Calculated minimum optical phonon frequency, mean nearest-neighbour distance and maximum zone-centre phonon frequency without LO shift for crystals that contain phosphorus

In this example, UPET and PET-OMat-S+D3(BJ) were used to calculate the minimum optical phonon frequency, mean nearest-neighbour distance and maximum zone-centre phonon frequency without LO shift for 20 crystals that contain phosphorus, and the results are collected in the table below.

| crystal | structure | min. optical phonon at Γ (cm⁻¹) | mean nearest-neighbour distance (Å) | max. phonon at Γ, no LO shift (cm⁻¹) |
|---|---|---|---|---|
| CsCdP | P4/nmm | 61 | 3.00 | 240.58 |
| BaSr2AsP | P4mm | 15 | 2.97 | 260.61 |
| BaCd2AsP | P4mm | 54 | 2.76 | 278.52 |
| In4As3P | R3m | 34 | 2.61 | 305.78 |
| Ti2GaNi2P | R3m | 139 | 2.36 | 329.38 |
| ZrHfP2Cl2 | Pm | 90 | 2.56 | 356.09 |
| Ti2Cd2P3Cl3 | C2/m | -90 | 2.48 | 369.43 |
| Ga3In2P5 | R3m | 40 | 2.39 | 381.05 |
| AlIn4Sb2P3 | Cm | 32 | 2.54 | 404.25 |
| AlIn2P3 | Imm2 | 64 | 2.42 | 427.94 |
| Sc2PBrCl2 | P2/m | -63 | 2.48 | 430.40 |
| Al3In3As2P4 | Cm | 51 | 2.42 | 435.27 |
| AsPS3 | P2_1/c | 32 | 2.17 | 461.35 |
| Al4P3N | Amm2 | 80 | 2.14 | 555.60 |
| CsInP2S6 | Imm2 | 24 | 2.29 | 626.14 |
| AlGa2P2N | Cm | 112 | 2.08 | 667.20 |
| In4B3P7 | Cm | 40 | 2.16 | 704.08 |
| B4Sb2AsP | I-42m | 165 | 2.06 | 710.39 |
| Al6PN5 | P-6m2 | -473 | 1.90 | 1008.40 |
| B2PN | Cm | 265 | 1.60 | 1070.82 |

Looking down the column, B2PN has the highest maximum zone-centre phonon frequency without LO shift in the table (1070.82 cm⁻¹), while CsCdP has the lowest (240.58 cm⁻¹). As a general pattern, the mean nearest-neighbour distance tends to be smaller where the maximum zone-centre phonon frequency without LO shift is higher. Some crystals may not follow it. Exceptions do occur, such as Sc2PBrCl2 compared with Ti2GaNi2P. With 430.40 cm⁻¹ against 329.38 cm⁻¹, Sc2PBrCl2 has the higher maximum zone-centre phonon frequency without LO shift, but its mean nearest-neighbour distance (2.48 Å) is larger than that of Ti2GaNi2P (2.36 Å). In this table, a negative phonon frequency stands for an imaginary frequency. An imaginary frequency tells us that the structure is not stable in this form.